We calculated the lattice parameter a and bulk modulus of 10 crystals of the CdI2 type with rev-vdW-DF2, using CP2K. The results are listed below.

```
crystal,a (Å),bulk modulus (GPa)
TiSe2,3.5330,37
SnS2,3.7422,38
TaSe2,3.4919,42
TiS2,3.3914,45
WSe2,3.3138,45
ZrO2,3.2817,47
NbS2,3.3659,50
PtSe2,3.7893,55
HfO2,3.2223,78
PtAs2,3.6405,86
```

The lattice parameter a is largest for PtSe2, at 3.7893 Å, and smallest for HfO2, at 3.2223 Å. No clear trend links the bulk modulus to the lattice parameter a across these crystals.